### Table of density of states near the Fermi level, mean nearest-neighbour distance and work function for films that contain zirconium

The table below lists the density of states near the Fermi level, mean nearest-neighbour distance and work function of 10 films that contain zirconium, calculated with PBEsol in the unnamed code.

```
crystal          crystal structure                     film  DOS within 0.2 eV of the Fermi level (states/eV per atom)  mean nearest-neighbour distance (Å)  work function (eV)
ZrVP(001)                     Pnma                    3.9 Å                                                       1.06                                2.464               3.918
Zr2Ni(101)                  I4/mcm                    6.0 Å                                                       1.20                                2.584               3.642
ZrTi2N3(10-10)               P-3m1                    5.3 Å                                                       0.54                                1.943               4.104
ZrReSi(10-10)                P-62m                    6.0 Å                                                       0.69                                2.550               4.042
Zr2HfN3(10-10)               P-3m1                    8.3 Å                                                       0.50                                2.140               3.789
Zr2Ti3Si10(001)                  –  11 Å, Zr at the surface                                                       0.47                                2.537               3.367
ZrO(10-10)                   P-62m                    7.6 Å                                                       0.59                                2.170               3.493
ZrTiN(100)                    Cmmm                    3.5 Å                                                       0.76                                2.101               3.832
Zr2Cu(001)                  I4/mmm                   22.1 Å                                                       1.10                                2.805               4.007
ZrHfSi2(100)                Pmn2_1                    5.6 Å                                                       0.41                                2.527               3.838
```

The work function and the density of states near the Fermi level show no clear relation in this table.